Calculated values (LDA, CP2K 2026.2) of the band gap, density and formation energy for 6 crystals that contain indium follow. No calculation lies behind the mean atomic mass. The formula fixes it.

| crystal | structure | band gap (eV) | density (g/cm³) | mean atomic mass (u) | formation energy (eV/atom) |
|---|---|---|---|---|---|
| InGe2BiTe5 | P-3m1 | 0.00 | 7.082 | 123.0 | -0.1542 |
| Ga3In3SbAs5 | Cm | 0.00 | 5.629 | 87.5 | -0.2232 |
| In4TeSeS2 | Pm | 0.30 | 5.995 | 91.2 | -0.4901 |
| Sc2GaInN4 | P2/m | 1.51 | 6.300 | 41.3 | -1.2323 |
| Y2ScInN4 | P4mm | 0.23 | 6.346 | 49.2 | -1.6379 |
| Y2ScInN4 | Cm | 0.84 | 6.374 | 49.2 | -1.6499 |

For the 3 crystals that contain scandium, the mean band gap is 0.86 eV, against 0.10 eV for the others. Mean atomic mass and band gap tend to move in opposite directions in this table. In4TeSeS2 goes against this: its mean atomic mass is higher than that of Ga3In3SbAs5 (91.2 u against 87.5 u), yet its band gap is larger (0.30 eV against 0.00 eV).